We calculated the elastic constant C11, volume per atom and elastic constant C33 of 9 crystals that contain oxygen. The calculations used PBEsol and were run in the unnamed code. Not every crystal here is known to exist. Some are only hypothetical, and the calculations cannot tell which can be made.

| crystal | C11 (GPa) | volume per atom (Å³) | C33 (GPa) |
|---|---|---|---|
| NaAuRe2O8 (I-4) | 56 | 13.7 | 65.7 |
| Rb2KTaNb2O9 (P3m1) | 235 | 13.1 | 238.1 |
| BaSrHfPbO6 (P4_2/mmc) | 252 | 14.7 | 289.4 |
| GeO2 (I-42d) | 59 | 16.1 | 47.9 |
| Li2HfWO6 (P4/m) | 225 | 11.5 | 485.0 |
| Ba2AlSbO6 (P4/mmm) | 292 | 12.7 | 222.3 |
| LuScO3 (R-3c) | 263 | 13.1 | 156.2 |
| LaTaGe2O8 (I-4m2) | 319 | 12.6 | 413.2 |
| NbInO4 (I-4m2) | 316 | 13.9 | 177.2 |

The largest volume per atom belongs to GeO2, at 16.1 Å³. The smallest belongs to Li2HfWO6, at 11.5 Å³. In general, a larger volume per atom goes with a lower elastic constant C33.

BaSrHfPbO6 and LuScO3 break the tendency. With 14.7 Å³, BaSrHfPbO6 has a larger volume per atom than LuScO3, which has 13.1 Å³. Yet the elastic constant C33 of BaSrHfPbO6, 289.4 GPa, is higher than that of LuScO3, 156.2 GPa. The volume per atom of Ba2AlSbO6 is 12.7 Å³, close to the 12.6 Å³ of LaTaGe2O8. The elastic constant C33, however, is 222.3 GPa for Ba2AlSbO6 and 413.2 GPa for LaTaGe2O8.